This entry covers 10 point defects in crystals that contain germanium. Their change in volume per atom and density of states near the Fermi level come from r2SCAN calculations run in the unnamed plane-wave code.

| crystal | crystal structure | defect | change in volume (%) | DOS within 0.4 eV of the Fermi level (states/eV per atom) |
|---|---|---|---|---|
| W3MoSi4Ge4 | I4mm | 12.5% In | 2.7 | 0.202 |
| MnCo2Ge | Heusler | Re-doped, cell of 32 atoms | 1.6 | 0.345 |
| Hf4Co7Ge6 | Im-3m | Ir-doped, cell of 34 atoms | 0.9 | 0.465 |
| Si2GeC | P3m1 | B-doped, cell of 36 atoms | 0.6 | 0.117 |
| W3Si5Ge | Fmm2 | Al-doped, cell of 27 atoms | 0.6 | 0.160 |
| HfTi3Si3Ge | Pm | Ta-doped, cell of 32 atoms | 0.0 | 0.353 |
| WMoSi2Ge2 | Cmmm | Ga-doped, cell of 36 atoms | 0.0 | 0.168 |
| Si7Ge4C | Cm | 8.33% Ga | -0.1 | 0.099 |
| BeCu2GeSe4 | I-42m | As-doped, cell of 32 atoms | -0.2 | 0.231 |
| LaCu2Ge2 | I4/mmm | 10% Si | -0.6 | 0.262 |

The density of states near the Fermi level ranges from 0.099 states/eV per atom for Si7Ge4C with 8.33% Ga up to 0.465 states/eV per atom for Ir-doped Hf4Co7Ge6. Sorting the crystals by change in volume per atom does not bring any clear order into the density of states near the Fermi level. For the 6 crystals that contain silicon, the mean density of states near the Fermi level is 0.183 states/eV per atom, while the other crystals average 0.326 states/eV per atom.